I calculated the lattice thermal conductivity at 300 K and longitudinal speed of sound of 13 crystals of four elements with PBEsol in the unnamed plane-wave code, and the table below lists the results. Not all of these crystals are known to be makeable. Calculations like these cannot settle that, and some exist only on paper.

\begin{tabular}{lrrr}
\hline
crystal & structure & lattice thermal conductivity at 300 K (W/(m K)) & longitudinal speed of sound (km/s) \\
\hline
Pb8Te4SeS3 & R-3m & 1.20 & 3.30 \\
GaIn4As2P3 & Imm2 & 17.41 & 4.61 \\
B5SbAs3P & R3m & 232.44 & 7.60 \\
AlGa3InAs5 & R3m & 16.78 & 4.77 \\
AlIn5As3P3 & P3m1 & 19.30 & 4.62 \\
MgGaInO4 & Imma & 15.18 & 6.61 \\
GaIn2SbAs2 & I-4m2 & 7.84 & 3.96 \\
BeCd5Te4Se2 & P3m1 & 3.11 & 3.42 \\
AlGa3Bi2As2 & Cmm2 & 9.68 & 3.83 \\
Al7Sb2As2P3 & R3m & 19.38 & 5.93 \\
SiGeSn2O8 & Cmmm & 25.08 & 7.82 \\
GaB2SbAs2 & P3m1 & 46.08 & 5.79 \\
Mg2CdSeS2 & Cmc2\_1 & 5.86 & 4.72 \\
\hline
\end{tabular}

The lattice thermal conductivity at 300 K runs from 1.20 W/(m K) for Pb8Te4SeS3 up to 232.44 W/(m K) for B5SbAs3P. Where the lattice thermal conductivity at 300 K is higher, the longitudinal speed of sound is usually higher too. The rule is not strict. AlIn5As3P3 and MgGaInO4 do not fit the trend: lattice thermal conductivity at 300 K 19.30 W/(m K) against 15.18 W/(m K), yet longitudinal speed of sound 4.62 km/s against 6.61 km/s, so the longitudinal speed of sound of AlIn5As3P3 is lower.